**Computed surface energy, work function and density of states near the Fermi level for films that contain tungsten**

The table covers 11 films that contain tungsten. Their surface energy, work function and density of states near the Fermi level were obtained from calculations with PBEsol in SIESTA.

| crystal | crystal structure | film | surface energy (J/m²) | work function (eV) | DOS within 0.2 eV of the Fermi level (states/eV per atom) |
|---|---|---|---|---|---|
| TiAl4W(010) | Amm2 | 3.8 Å | 2.081 | 4.09 | 0.839 |
| WN(11-20) | WC type | 8.5 Å | 2.235 | 4.27 | 0.524 |
| TiW2(100) | Fmmm | 7.8 Å | 3.550 | 3.36 | 0.959 |
| TiW4(100) | C2/m | 19.2 Å | 3.869 | 4.16 | 0.730 |
| WMoN(11-20) | R3m | 7.2 Å | 3.365 | 3.96 | 0.796 |
| WMo3Si8(010) | Immm | 3.9 Å | 2.727 | 4.38 | 1.076 |
| WMo(001) | P2_1/m | 20.5 Å | 3.953 | 3.94 | 0.649 |
| TaWMo(100) | Fmm2 | 7.9 Å | 4.003 | 3.50 | 0.968 |
| MnW(010) | Cmmm | 6.4 Å | 3.426 | 4.51 | 1.120 |
| W2SiC(11-20) | P-6m2 | 5.9 Å | 2.994 | 4.10 | 0.481 |
| TaWMo3(010) | Cm | 6.7 Å | 3.442 | 4.52 | 0.960 |

No systematic dependence of the density of states near the Fermi level on the work function is apparent. With almost equal work functions, 4.09 eV and 4.10 eV, TiAl4W(010) and W2SiC(11-20) still differ clearly in density of states near the Fermi level: 0.839 states/eV per atom against 0.481 states/eV per atom.